Films that contain zinc, surface energy and electron affinity

The table gives surface energy and electron affinity for 17 films that contain zinc, calculated with PBE in VASP 6.6.1.

```
crystal            crystal structure    film  surface energy (J/m²)  electron affinity (eV)
ZnGeO3(11-20)                    R3c   5.1 Å                    0.9                     5.4
Zn3Si2GeN6(10-10)               P31m  14.0 Å                    1.0                     4.5
MgZn2CdO4(11-20)                P3m1   8.4 Å                    0.8                     4.5
ZnHg4S5(11-20)                   R3m   4.2 Å                    0.1                     4.3
MgZn3O4(010)                      Cm   6.6 Å                    1.0                     4.1
ZnCdO2(11-20)                    R3m   3.4 Å                    0.5                     4.0
Zn5Se3S2(100)                  I-4m2   8.0 Å                    0.3                     3.8
Zn3Te2S(010)                      Cm  12.6 Å                    0.2                     3.8
Zn5TeSe4(100)                  I-4m2   6.2 Å                    0.3                     3.8
ZnHgTeS(11-20)                  P3m1   4.3 Å                    0.1                     3.8
Mg3ZnO4(11-20)                  R-3m   4.5 Å                    2.1                     3.7
Mg2ZnCdS4(11-20)                P3m1  10.1 Å                    0.4                     3.7
CaZn2Sb2(10-11)                P-3m1  10.4 Å                    0.3                     3.6
ZnSiN2(100)                   Pna2_1   7.9 Å                    1.8                     3.6
MgZn4SeS4(11-20)                 R3m   5.9 Å                    0.4                     3.5
La2ZnP2Te(11-20)               P-6m2   6.9 Å                    0.6                     3.3
CaZn2As2(11-20)                P-3m1   4.2 Å                    0.5                     3.1
```

For the 6 crystals that contain sulfur, the surface energy averages 0.2 J/m². The remaining crystals average 0.9 J/m². In these data, surface energy does not follow electron affinity in any clear way.